Maximum zone-centre phonon frequency without LO shift, Poisson's ratio, Young's modulus and bulk modulus of crystals that contain hydrogen

For 12 crystals that contain hydrogen, the maximum zone-centre phonon frequency without LO shift, Poisson's ratio, Young's modulus and bulk modulus given here were calculated with rVV10, using the unnamed plane-wave code.

| crystal | structure | max. phonon at Γ, no LO shift (cm⁻¹) | Poisson's ratio | Young's modulus (GPa) | bulk modulus (GPa) |
|---|---|---|---|---|---|
| HgH4C3NF2 | P-1 | 3132 | 0.3589 | 24.06 | 28.42 |
| PH2C8OF3 | P-1 | 3154 | 0.3308 | 16.64 | 16.39 |
| HgH4C3I2N | P-1 | 3066 | 0.3252 | 12.86 | 12.26 |
| H2SeC4N | P2_1/c | 3126 | 0.3440 | 14.44 | 15.43 |
| NiH12C12N2Cl4 | P-1 | 3159 | 0.3607 | 17.41 | 20.83 |
| TeH3C4 | P2_1/c | 3131 | 0.3077 | 14.81 | 12.84 |
| Te2H3C4NO | P-1 | 3055 | 0.2824 | 18.65 | 14.28 |
| H7C14BrN2 | P-1 | 3122 | 0.3340 | 14.99 | 15.05 |
| Te2H16C11 | P-1 | 3024 | 0.3280 | 13.71 | 13.29 |
| TeH8C13 | P2/c | 3110 | 0.3742 | 9.28 | 12.30 |
| PH13C16O2 | P-1 | 3154 | 0.3325 | 15.06 | 14.99 |
| H4C5 | P2_1/c | 3108 | 0.3029 | 14.29 | 12.09 |

In general, a higher bulk modulus goes together with a higher maximum zone-centre phonon frequency without LO shift in this set, although the relation is not strict. One departure from this pattern concerns Te2H3C4NO and TeH8C13. The bulk modulus of Te2H3C4NO is higher (14.28 GPa against 12.30 GPa), while its maximum zone-centre phonon frequency without LO shift is lower (3055 cm⁻¹ against 3110 cm⁻¹).